### Computed values for point defects in crystals that contain hafnium: change in volume per atom, density of states near the Fermi level and distance to the site's neighbours

This table gives 16 point defects in crystals that contain hafnium and their change in volume per atom, density of states near the Fermi level and distance to the site's neighbours. All values come from PBE calculations run in VASP 6.6.1.

| crystal | crystal structure | defect | change in volume (%) | DOS within 0.4 eV of the Fermi level (states/eV per atom) | mean distance to neighbours (Å) |
|---|---|---|---|---|---|
| ZrHfMo4 | F-43m | W-doped, cell of 24 atoms | -1.15 | 0.67 | 3.154 |
| ZrHf3C4 | R-3m | Ta-doped, cell of 32 atoms | -0.82 | 0.16 | 2.279 |
| ZrHfC2 | P4/mmm | 12.5% O | -0.78 | 0.20 | 2.369 |
| HfNi2 | cubic Laves | Co-doped, cell of 24 atoms | -0.22 | 0.78 | 2.447 |
| HfN | NiAs type | 5.56% Zr, −3% biaxial strain in the (0001) plane | 0.04 | 0.27 | 2.260 |
| Zr2Hf3N5 | R-3m | 6.67% O | 0.21 | 0.32 | 2.363 |
| ZrHf2TiN4 | P2/m | Nb-doped, cell of 32 atoms | 0.50 | 0.38 | 2.295 |
| Hf2Al3Pd | R-3m | Au-doped, cell of 24 atoms | 0.52 | 0.77 | 2.649 |
| Hf3Sb | P6_3/mmc | Pb-doped, cell of 24 atoms | 0.60 | 0.99 | 3.164 |
| ZrHfCN | R3m | Sn-doped, cell of 28 atoms | 0.61 | 0.26 | 2.350 |
| Hf5Al2C3 | R-3m | 11.1% B | 0.89 | 0.31 | 2.331 |
| ZrHf2Ti2N5 | Imm2 | 20% C | 1.29 | 0.35 | 2.203 |
| ZrHfAl4C5 | R3m | Sn-doped, cell of 33 atoms | 1.99 | 0.10 | 2.152 |
| ZrHfCo4Si4 | P4/mmm | 25% Al | 4.02 | 0.41 | 2.403 |
| Zr3HfC2N2 | Cm | 25% S | 5.54 | 0.30 | 2.496 |
| HfTi2N3 | Immm | 16.7% P | 10.67 | 0.43 | 2.433 |

Among these crystals, the density of states near the Fermi level is highest for Pb-doped Hf3Sb and lowest for Sn-doped ZrHfAl4C5. The values are 0.99 states/eV per atom and 0.10 states/eV per atom. The density of states near the Fermi level and the distance to the site's neighbours tend to rise together. A higher density of states near the Fermi level usually goes with a larger distance to the site's neighbours. The tendency does not hold for ZrHf2Ti2N5 with 20% C and ZrHfC2 with 12.5% O. The density of states near the Fermi level of ZrHf2Ti2N5 with 20% C is higher: 0.35 states/eV per atom against 0.20 states/eV per atom. But its distance to the site's neighbours is smaller: 2.203 Å against 2.369 Å. The mean density of states near the Fermi level is 0.22 states/eV per atom for the 6 crystals that contain carbon. It is 0.54 states/eV per atom for the rest.